**The net spin moment per atom and density of states near the Fermi level of sheets that contain phosphorus**

Below are calculated values for 7 sheets that contain phosphorus. The table gives the net spin moment per atom and density of states near the Fermi level, computed with PBE in GPAW 26.7.0.

| crystal | net moment per atom (μB) | DOS within 0.2 eV of the Fermi level (states/eV per atom) |
|---|---|---|
| ZnCuPCl | 0.12 | 0.950 |
| Fe2SbPSe6 | 0.19 | 0.813 |
| V2SbPSe6 | 0.40 | 0.796 |
| ZnNiPCl | 0.41 | 0.653 |
| HfMnPTe2 | 0.64 | 0.426 |
| Mn2BiPS6 | 0.80 | 0.365 |
| CrPTe4 | 0.46 | 0.285 |

The net spin moment per atom ranges from 0.12 μB for ZnCuPCl to 0.80 μB for Mn2BiPS6. Crystals with a higher density of states near the Fermi level mostly have a smaller net spin moment per atom. HfMnPTe2 and CrPTe4 go against this. HfMnPTe2 has a higher density of states near the Fermi level (0.426 states/eV per atom against 0.285 states/eV per atom), yet its net spin moment per atom is larger (0.64 μB against 0.46 μB).